## Calculated mean nearest-neighbour distance and effective electron mass of crystals of space group Cmmm

We calculated the mean nearest-neighbour distance and effective electron mass of 11 crystals of space group Cmmm with r2SCAN, using VASP. The results are given in the table. The mean atomic mass follows directly from the formula and was not calculated.

| crystal | mean atomic mass (u) | mean nearest-neighbour distance (Å) | electron mass (mₑ) |
|---|---|---|---|
| TiSiO4 | 23.3 | 1.822 | 0.92 |
| InPO4 | 35.0 | 1.768 | 0.27 |
| SiGeSn2O8 | 38.8 | 1.860 | 0.26 |
| VCdO3 | 42.3 | 1.893 | 0.89 |
| Ba2SrTi3O9 | 43.3 | 2.142 | 0.63 |
| ZrGe3Sn2O9 | 46.0 | 2.028 | 0.69 |
| WMoO6 | 47.0 | 1.900 | 0.26 |
| Hf2GeSnO8 | 56.4 | 1.974 | 0.37 |
| Ba2SrHf2TiO9 | 60.7 | 2.173 | 1.08 |
| LaTaO4 | 64.0 | 2.053 | 0.81 |
| CsInI4 | 125.9 | 3.051 | 0.41 |

The mean nearest-neighbour distance tends to be larger in crystals whose mean atomic mass is higher. An exception is Hf2GeSnO8. Its mean atomic mass is higher than that of Ba2SrTi3O9 (56.4 u against 43.3 u), but its mean nearest-neighbour distance is smaller: 1.974 Å against 2.142 Å. The mean nearest-neighbour distance is largest for CsInI4 and smallest for InPO4.